The table lists minimum direct gap, mean nearest-neighbour distance and surface energy for 14 films that contain nitrogen. All values were obtained from PBE calculations in VASP.

```
crystal          crystal structure    film  minimum direct gap (eV)  mean nearest-neighbour distance (Å)  surface energy (J/m²)
ScAlN2(010)                     Cm   5.1 Å                      2.0                               1.8948                   1.67
AlCuNCl(11-20)                P3m1   6.5 Å                      1.5                               1.9576                   0.76
GaIn2N3(100)                 I-4m2   3.4 Å                      0.9                               1.9663                   0.81
InN(11-20)                wurtzite   7.1 Å                      0.6                               2.1229                   1.24
HgSnPN(11-20)                 P3m1   3.9 Å                      1.2                               2.1266                   0.33
GaAlN2(100)                 Pca2_1   8.2 Å                      2.1                               1.8485                   1.82
Sc5InN6(010)                  Cmmm  13.7 Å                      0.4                               2.2176                   1.14
YN(001)                  rock salt  22.1 Å                      0.2                               2.4071                   0.99
Sc4InN5(010)                  Immm   4.6 Å                      1.1                               2.1728                   1.00
GaAl3N4(11-20)                R-3m   7.3 Å                      0.2                               1.9750                   2.71
Sc2AlN3(001)                  C2/m   5.9 Å                      1.7                               1.9656                   1.84
Y2ScAlN4(11-20)                R3m   8.2 Å                      0.7                               2.1301                   1.94
YScInN3(010)                  Imm2   7.1 Å                      1.4                               2.2972                   0.90
MgSiN2(100)                 Pna2_1  13.3 Å                      2.3                               1.7989                   1.87
```

Crystals with a larger minimum direct gap tend to have a smaller mean nearest-neighbour distance. Compared with GaAl3N4(11-20), YScInN3(010) has a larger minimum direct gap (1.4 eV versus 0.2 eV) and yet a larger mean nearest-neighbour distance (2.2972 Å versus 1.9750 Å). The trend is also broken by Sc4InN5(010), whose minimum direct gap (1.1 eV) is larger than that of InN(11-20) (0.6 eV) but whose mean nearest-neighbour distance (2.1728 Å) is larger than the 2.1229 Å found for InN(11-20).